**Calculated work function and density of states near the Fermi level of films with (100) faces**

The table lists the work function and density of states near the Fermi level of 17 films with (100) faces, calculated with r2SCAN in VASP 6.6.1. Structures come from an earlier relaxation with PBE.

```
crystal          crystal structure    film  work function (eV)  DOS within 0.2 eV of the Fermi level (states/eV per atom)
W2Mo(100)                     C2/m   4.8 Å                4.05                                                      1.803
LuZrSb(100)                 I4/mmm   8.5 Å                3.78                                                      1.077
NbW2(100)                     Fmmm   8.0 Å                4.10                                                      0.937
Hf3CN2(100)                   C2/m   4.9 Å                3.66                                                      0.586
TaNbN2(100)                   Imm2   5.9 Å                4.32                                                      0.536
NbWO4(100)                    Cmmm  14.1 Å                4.76                                                      0.515
LaCu2Ge2(100)               I4/mmm   8.5 Å                3.98                                                      0.484
Si3GeC2(100)                  Imm2   4.9 Å                5.33                                                      0.482
VCoNiSi6(100)                 I4mm   3.6 Å                4.59                                                      0.440
Ta3B2(100)                  P4/mbm  12.4 Å                4.13                                                      0.434
AlCu3(100)                    Pmmn   4.2 Å                4.68                                                      0.400
PdPtSi2(100)                Pmn2_1   5.4 Å                4.75                                                      0.384
NbSiAs(100)                 P4/nmm  10.5 Å                4.47                                                      0.371
Hf3TiNb2N6(100)               C2/m  20.0 Å                2.44                                                      0.345
LaCuSbO(100)                P4/nmm   8.2 Å                2.90                                                      0.333
GaAu(100)                     Pnma  12.4 Å                4.56                                                      0.302
AlSb(100)                    I-4m2   5.5 Å                4.16                                                      0.292
```

No clear trend connects the work function with the density of states near the Fermi level here. NbW2(100) and AlSb(100) have nearly the same work function (4.10 eV and 4.16 eV) but clearly different densities of states near the Fermi level (0.937 states/eV per atom and 0.292 states/eV per atom). The mean density of states near the Fermi level is 1.085 states/eV per atom for the 3 crystals that contain tungsten and 0.462 states/eV per atom for all others. W2Mo(100) has the highest density of states near the Fermi level, at 1.803 states/eV per atom. AlSb(100) has the lowest, at 0.292 states/eV per atom.